For 12 sheets that contain selenium, the layer spacing and ionisation energy were calculated at the r2SCAN+D3(BJ) level using VASP. The results are collected in the following table.

| crystal | form | layer spacing (Å) | ionisation energy (eV) |
|---|---|---|---|
| Hf3SeS5 | 3 layers | 5.977 | 6.52 |
| Sn2SeS3 | 2 layers | 5.966 | 6.46 |
| Sn2Se3S | 2 layers | 6.213 | 6.30 |
| Hf2TiSe3S3 | 2 layers | 6.026 | 5.95 |
| ZrHf3Se8 | 2 layers | 6.215 | 5.90 |
| GeSe2 | 4 layers | 6.150 | 5.86 |
| Mo2TeSe2S | 2 layers | 7.039 | 5.47 |
| WMoSe2S2 | 2 layers | 6.415 | 5.37 |
| Mg2Al2Se5 | 2 layers | 16.030 | 5.14 |
| Sb4Te3Se3 | 2 layers | 10.037 | 5.06 |
| Bi2Sb2Te5Se | 3 layers | 10.363 | 5.02 |
| Sb6Te7Se2 | 2 layers | 10.249 | 4.98 |

A higher ionisation energy mostly goes with a smaller layer spacing in this table. An exception: Mg2Al2Se5 has a higher ionisation energy than Sb6Te7Se2 (5.14 eV and 4.98 eV), but the layer spacing of Mg2Al2Se5, 16.030 Å, is larger than that of Sb6Te7Se2, 10.249 Å.

Reading down the ionisation energy column, the highest value is that of Hf3SeS5, 6.52 eV, and the lowest value is that of Sb6Te7Se2, 4.98 eV. Split the table into the 3 crystals that contain antimony and the rest. The mean ionisation energy is 5.02 eV for the first group and 5.89 eV for the second.